Unnamed-code calculations with HSE06 give the band gaps of the 6 crystals that contain bismuth listed here. Before these calculations, each structure was relaxed with PBE. Mean atomic masses are taken from the formulas rather than computed.

<table>
<tr><th>crystal</th><th>structure</th><th>band gap (eV)</th><th>mean atomic mass (u)</th></tr>
<tr><td>VBiO3</td><td>R3m</td><td>0.0</td><td>62</td></tr>
<tr><td>Cs3Bi2Br9</td><td>P-3m1</td><td>3.3</td><td>110</td></tr>
<tr><td>Cs4TaBiCl12</td><td>R-3m</td><td>2.0</td><td>75</td></tr>
<tr><td>Li4CuAgBi2</td><td>R3m</td><td>0.0</td><td>77</td></tr>
<tr><td>AlFe6BiN2</td><td>Fm-3m</td><td>0.0</td><td>60</td></tr>
<tr><td>TaPb2BiO6</td><td>Amm2</td><td>2.6</td><td>90</td></tr>
</table>

Mean atomic mass and band gap tend to increase together across the table. Li4CuAgBi2 and Cs4TaBiCl12 run against this trend. The mean atomic mass of Li4CuAgBi2 is higher (77 u against 75 u), but its band gap is smaller (0.0 eV against 2.0 eV). Some of these crystals exist only on paper, and calculations of this kind do not show whether all can be made.